This table gathers calculated values of the volume per atom, minimum direct gap, effective electron mass and effective hole mass for 7 crystals of space group I4mm that contain nitrogen. All of them come from PBE calculations run in VASP 6.6.1.

```
crystal     volume per atom (Å³)  minimum direct gap (eV)  electron mass (mₑ)  hole mass (mₑ)
YAlInN3                   12.432                      0.9                 0.1             0.3
Sc4Al2GaN7                10.553                      0.3                 0.2             0.4
YSc2In2N5                 12.866                      0.7                 0.2             0.3
Lu2AlGa2N5                11.300                      0.6                 0.2             0.4
YScAlN3                   12.009                      0.6                 0.2             0.4
Y2AlGa2N5                 11.986                      0.4                 0.2             0.4
Sc2AlGa2N5                10.332                      0.4                 0.2             0.4
```

Of the crystals in the table, YSc2In2N5 has the largest volume per atom, at 12.866 Å³, and Sc2AlGa2N5 the smallest volume per atom, at 10.332 Å³. In general, a larger volume per atom goes along with a larger minimum direct gap in these crystals, with some exceptions. The tendency does not hold for Sc4Al2GaN7 and Sc2AlGa2N5. Here the crystal with the larger volume per atom is Sc4Al2GaN7 (10.553 Å³ against 10.332 Å³), but the minimum direct gap of Sc4Al2GaN7 (0.3 eV) is smaller than that of Sc2AlGa2N5 (0.4 eV). If the crystals that contain yttrium are taken separately, their 4 values of volume per atom average 12.323 Å³, whereas the others average 10.728 Å³.